This table holds calculated mean nearest-neighbour distance and density for 11 crystals of space group P4/mmm. The calculations used PBE and were run in ABINIT 10.8.3. Mean atomic mass comes from the chemical formula, not from the calculations.

```
crystal    mean atomic mass (u)  mean nearest-neighbour distance (Å)  density (g/cm³)
Li2BrCl                      32                                2.668            2.807
AlSb                         74                                2.868            5.043
Ba2SrBiP                    120                                3.226            5.093
GeSnTeS                      88                                2.953            5.492
Ba2LaTaO6                    69                                2.284            6.739
Pb2SeS                      131                                3.058            7.616
ZnNi                         62                                2.526            8.510
ScHfN2                       63                                2.255            9.045
CuRh                         83                                2.644           10.458
NiRu                         80                                2.591           10.689
Ta2NbRu3                    126                                2.711           13.011
```

Crystals with a larger mean nearest-neighbour distance mostly have a higher mean atomic mass as well. Compare Li2BrCl with Ba2LaTaO6. The mean nearest-neighbour distance is 2.668 Å for Li2BrCl and 2.284 Å for Ba2LaTaO6. The mean atomic mass is 32 u for Li2BrCl and 69 u for Ba2LaTaO6, so Li2BrCl has the lower mean atomic mass despite its larger mean nearest-neighbour distance. Volumes from PBE are usually slightly larger than measured. The densities are therefore slightly too low.